Calculated maximum zone-centre phonon frequency without LO shift and transverse speed of sound for crystals of space group C2/m

This table holds the calculated maximum zone-centre phonon frequency without LO shift and transverse speed of sound of 11 crystals of space group C2/m. The calculations were done in MACE at the MACE-MPA-0 level.

```
crystal     max. phonon at Γ, no LO shift (cm⁻¹)  transverse speed of sound (km/s)
Sr2ZrSnO6                                    716                              3.64
Ba2RuSnO6                                    565                              2.89
LaLuTl2S4                                    252                              1.84
MnFeNi2                                      251                              3.20
Mg2Al3GaO8                                   721                              5.24
Hf4TiO10                                     654                              3.31
Ta2V2CN3                                     714                              3.54
ZrTa5N6                                      573                              2.47
FeCo3                                        221                              2.57
Mg4HfTiO8                                    672                              3.97
Sc5GaN6                                      629                              5.34
```

Crystals with a higher transverse speed of sound mostly have a higher maximum zone-centre phonon frequency without LO shift as well. MnFeNi2 and ZrTa5N6 go against this tendency. With a transverse speed of sound of 3.20 km/s, MnFeNi2 is above ZrTa5N6 (2.47 km/s), while the maximum zone-centre phonon frequency without LO shift of MnFeNi2, 251 cm⁻¹, is lower than that of ZrTa5N6, 573 cm⁻¹. Compare Sc5GaN6 with Sr2ZrSnO6 as well: with 5.34 km/s against 3.64 km/s, Sc5GaN6 has the higher transverse speed of sound, but with 629 cm⁻¹ against 716 cm⁻¹, its maximum zone-centre phonon frequency without LO shift is lower.